Crystals of space group Cmmm that contain boron: mean nearest-neighbour distance, lattice parameter b, lattice parameter c and density

What follows is a table of mean nearest-neighbour distance, lattice parameter b, lattice parameter c and density for 12 crystals of space group Cmmm that contain boron, all of it calculated with SevenNet-l3i5 in SevenNet 0.13.0.

| crystal | mean nearest-neighbour distance (Å) | b (Å) | c (Å) | density (g/cm³) |
|---|---|---|---|---|
| FeWMoB2 | 2.134 | 8.102 | 3.21 | 11.3 |
| AlRe2B2 | 2.142 | 12.304 | 3.02 | 12.6 |
| AlFe2B2 | 2.012 | 11.044 | 2.90 | 5.8 |
| Mn2InB2 | 2.100 | 12.617 | 2.89 | 7.6 |
| CoWMoB2 | 2.115 | 7.966 | 3.30 | 11.4 |
| Cr2AlB2 | 2.025 | 11.057 | 2.94 | 5.3 |
| UOsB4 | 1.980 | 9.420 | 3.54 | 12.8 |
| Mn2GaB2 | 2.022 | 10.987 | 2.88 | 7.2 |
| UWB4 | 1.999 | 9.399 | 3.65 | 12.2 |
| Mn2AlB2 | 2.009 | 11.083 | 2.84 | 5.8 |
| Sc2InBN4 | 2.027 | 9.650 | 2.88 | 5.1 |
| UReB4 | 1.984 | 9.342 | 3.62 | 12.6 |

I see a general tendency for the density to be higher when the lattice parameter c is larger. It is a tendency, not a law. Cr2AlB2 and Mn2GaB2 break the pattern. With 2.94 Å, Cr2AlB2 has the larger lattice parameter c (against 2.88 Å for Mn2GaB2), while its density of 5.3 g/cm³ is lower than the 7.2 g/cm³ of Mn2GaB2. Of all the crystals in the table, UWB4 has the largest lattice parameter c, 3.65 Å. The smallest lattice parameter c, 2.84 Å, belongs to Mn2AlB2. On average, the lattice parameter c is 3.60 Å for the 3 crystals that contain uranium and 2.98 Å for the rest. In the series Mn2AlB2 2.84 Å, Mn2GaB2 2.88 Å, Mn2InB2 2.89 Å, one element is replaced by its heavier neighbour in the same group each time, and the lattice parameter c goes up each time.